## Films with (11-20) faces: surface energy and band gap

Below are 8 films with (11-20) faces with their surface energy and band gap. All values are calculated: LDA, run in GPAW.

```
crystal          crystal structure   film  surface energy (J/m²)  band gap (eV)
Zn2TeSe(11-20)                P3m1  8.2 Å                    0.4           1.92
NbAlN2(11-20)                P-3m1  4.3 Å                    2.9           0.00
CdPbTeSe(11-20)                R3m  6.4 Å                    0.4           1.52
SiC(11-20)                    R-3m  7.7 Å                    2.8           0.00
InBAs2(11-20)                  R3m  5.7 Å                    0.3           0.40
TiWCN(11-20)                  P3m1  4.3 Å                    3.6           0.00
WN(11-20)                  WC type  5.7 Å                    2.2           0.00
InAgAsI(11-20)                 R3m  6.5 Å                    0.4           0.91
```

Where the surface energy is higher, the band gap is mostly smaller. Zn2TeSe(11-20) and InBAs2(11-20) go against this. Zn2TeSe(11-20) has the higher surface energy (0.4 J/m² against 0.3 J/m²), yet its band gap is larger: 1.92 eV against 0.40 eV.